The maximum atomic spin moment, density of states near the Fermi level and change in volume per atom of point defects in crystals that contain palladium

This table gives calculated values of the maximum atomic spin moment, density of states near the Fermi level and change in volume per atom for 8 point defects in crystals that contain palladium, with every calculation done in VASP at the PBEsol level.

```
crystal,crystal structure,defect,max. spin moment of an atom (μB),DOS within 0.4 eV of the Fermi level (states/eV per atom),change in volume (%)
CoNiPd,P3m1,11.1% Mn,3.25,1.18,0.59
NiPd,P4mm,8.33% Ag,0.73,1.42,0.60
Co2Ni3Pd,P3m1,"8.33% Zn, −3% biaxial strain in the (0001) plane",1.71,1.16,0.50
Fe6CoNi2Pd,P4mm,16.7% Ga,2.72,0.89,0.67
MnFeNi4Pd2,P4/mmm,"25% Cu, +0.5% biaxial strain in the (001) plane",3.49,0.80,-1.84
FePd,R-3m,"Co-doped, cell of 32 atoms",2.86,0.94,-0.22
InPd5As,P4/mmm,"Co-doped, cell of 28 atoms",1.24,0.34,-0.70
FeNiPdPt,Pmmm,25% Co,3.06,0.87,-2.28
```

The change in volume per atom ranges from -2.28 % for FeNiPdPt with 25% Co, which has the smallest change in volume per atom, up to 0.67 % for Fe6CoNi2Pd with 16.7% Ga, which has the largest change in volume per atom. Crystals with a higher density of states near the Fermi level tend to have a larger change in volume per atom as well, although this is a general tendency and not a strict rule.

One exception can be seen when comparing CoNiPd with 11.1% Mn with Fe6CoNi2Pd with 16.7% Ga. Although CoNiPd with 11.1% Mn has the higher density of states near the Fermi level (1.18 states/eV per atom against 0.89 states/eV per atom), its change in volume per atom of 0.59 % is smaller than that of Fe6CoNi2Pd with 16.7% Ga, which is 0.67 %. Taking only the 3 crystals that contain cobalt, the mean change in volume per atom is 0.59 %, while for the remaining crystals it is -0.89 %.